# Computed ionisation energy, minimum direct gap and electron affinity of films that contain phosphorus

The ionisation energy, minimum direct gap and electron affinity of 10 films that contain phosphorus were calculated with HSE06 in the unnamed code and are gathered in the table that follows. All structures were first relaxed with PBEsol, and the properties were then calculated on those geometries.

| crystal | crystal structure | film | ionisation energy (eV) | minimum direct gap (eV) | electron affinity (eV) |
|---|---|---|---|---|---|
| MgZn2P2(11-20) | – | 8 Å, Zn at the surface | 4.979 | 1.66 | 3.32 |
| AlP(110) | zinc blende | 11.6 Å | 6.271 | 2.41 | 4.33 |
| Sr3P2(10-10) | P-3m1 | 8.8 Å | 3.657 | 0.31 | 3.35 |
| Ga5AsP4(11-20) | R3m | 7.8 Å | 5.714 | 2.33 | 3.91 |
| Rh4As3PTe4(001) | – | 12 Å, P at the surface | 5.112 | 0.58 | 4.60 |
| Sr2ZnAsP(100) | Cmc2_1 | 8.4 Å | 3.414 | 1.19 | 2.23 |
| La5As4P(100) | Immm | 4.3 Å | 3.698 | 1.46 | 2.27 |
| In5As3P2(110) | – | 11 Å, P at the surface | 5.393 | 1.31 | 4.08 |
| In2AsP(11-20) | R3m | 10.6 Å | 5.410 | 1.57 | 3.88 |
| AlIn4Sb2P3(010) | Cm | 8.5 Å | 5.411 | 1.68 | 3.73 |

At 6.271 eV, the ionisation energy of AlP(110) is the highest listed, whereas that of Sr2ZnAsP(100), at 3.414 eV, is the lowest. There is a broad tendency for the ionisation energy to follow the minimum direct gap, so that a larger minimum direct gap mostly comes with a higher ionisation energy. Compare MgZn2P2(11-20) with In5As3P2(110). The former has the larger minimum direct gap, 1.66 eV against 1.31 eV, but its ionisation energy is lower, 4.979 eV against 5.393 eV.